PBEsol calculations in the unnamed code give the transverse speed of sound and minimum optical phonon frequency of the 8 crystals that contain potassium listed here.

```json
[
  {"crystal": "KBeN (Cmce)", "transverse speed of sound (km/s)": 4.247, "min. optical phonon at Γ (cm⁻¹)": 79},
  {"crystal": "KNaNb2O6 (R3m)", "transverse speed of sound (km/s)": 2.524, "min. optical phonon at Γ (cm⁻¹)": -31},
  {"crystal": "K4PdPt (R-3m)", "transverse speed of sound (km/s)": 1.403, "min. optical phonon at Γ (cm⁻¹)": 38},
  {"crystal": "KCuO (I4/mmm)", "transverse speed of sound (km/s)": 2.097, "min. optical phonon at Γ (cm⁻¹)": 60},
  {"crystal": "KNa2Cl3 (Immm)", "transverse speed of sound (km/s)": 2.404, "min. optical phonon at Γ (cm⁻¹)": 70},
  {"crystal": "K3W4O12 (Im-3m)", "transverse speed of sound (km/s)": 4.281, "min. optical phonon at Γ (cm⁻¹)": 87},
  {"crystal": "RbKNb2O6 (R3m)", "transverse speed of sound (km/s)": 2.754, "min. optical phonon at Γ (cm⁻¹)": 149},
  {"crystal": "K2TaSbO6 (Fm-3m)", "transverse speed of sound (km/s)": 4.424, "min. optical phonon at Γ (cm⁻¹)": 138}
]
```

The minimum optical phonon frequency ranges from -31 cm⁻¹ for KNaNb2O6 to 149 cm⁻¹ for RbKNb2O6. Minimum optical phonon frequency and transverse speed of sound tend to rise together, with a higher minimum optical phonon frequency mostly paired with a higher transverse speed of sound. KCuO and KNaNb2O6 run against this: KCuO has the higher minimum optical phonon frequency (60 cm⁻¹ against -31 cm⁻¹), yet its transverse speed of sound is lower (2.097 km/s against 2.524 km/s). Where the table shows a negative frequency, read it as an imaginary frequency: the structure is not stable in this form.